The minimum direct gap, volume per atom and density of crystals of space group P-4m2

The table below lists the minimum direct gap, volume per atom and density of 14 crystals of space group P-4m2, all of which were calculated with LDA in CP2K.

```
crystal     minimum direct gap (eV)  volume per atom (Å³)  density (g/cm³)
AlGaIn2N4                      0.81                12.821            6.190
ZrTiCo2Bi2                     1.07                18.066           10.339
Si2GeSnO8                      3.69                19.817            2.622
TiSi2SnO8                      3.87                20.797            2.334
Ga3InP4                        1.23                20.935            4.441
AlIn3P4                        1.04                23.556            4.365
Al2SbP                         0.59                23.897            3.591
SiGeSn2                        0.33                26.521            5.293
CsKMgS2                        2.20                29.259            2.956
HgZnTe2                        0.22                30.468            7.101
ZnCd3Te4                       0.77                31.918            5.938
CsKMgSe2                       1.72                32.745            3.593
MgCdTe2                        1.39                33.337            4.880
CsKMgTe2                       1.42                39.838            3.764
```

In most cases, the crystals whose density is higher are those whose minimum direct gap is smaller. This tendency does not hold everywhere. MgCdTe2 has a higher density than Al2SbP (4.880 g/cm³ against 3.591 g/cm³), yet its minimum direct gap of 1.39 eV is larger than the 0.59 eV of Al2SbP.

The minimum direct gap ranges from 0.22 eV for HgZnTe2 up to 3.87 eV for TiSi2SnO8. Along CsKMgS2 2.20 eV, CsKMgSe2 1.72 eV, CsKMgTe2 1.42 eV, where only one element is replaced by the next one down its group, each step brings a drop in the minimum direct gap.